Please find below the band gap and maximum atomic spin moment of 9 crystals that contain vanadium, which I calculated with PBE+U in GPAW 26.7.0. The crystal structures had been relaxed beforehand with PBEsol.

```
crystal   structure  band gap (eV)  max. spin moment of an atom (μB)
Ba2VSbO6      Fm-3m           0.00                             1.955
Ti2TaVO8       Cmm2           0.77                             1.778
SrCaVO4        I4mm           0.00                             1.060
VSn3O8           P2           1.56                             1.002
HfVO4        I4_1md           1.41                             1.013
HfV3O8         Pmmm           0.60                             1.064
ZrHfV2O8       C222           0.88                             1.008
V2MnGaO6         R3           0.00                             4.232
Sr2VFeO6     P4/mmm           0.00                             3.995
```

Crystals with a larger band gap tend, on the whole, to have a smaller maximum atomic spin moment. For Ti2TaVO8 and SrCaVO4 the tendency is reversed. The band gap is 0.77 eV for Ti2TaVO8 and 0.00 eV for SrCaVO4, while the maximum atomic spin moment is 1.778 μB and 1.060 μB, so that the maximum atomic spin moment of Ti2TaVO8 is larger despite its larger band gap. Averaged over the 3 crystals that contain hafnium, the band gap is 0.96 eV. For the remaining crystals it is 0.39 eV.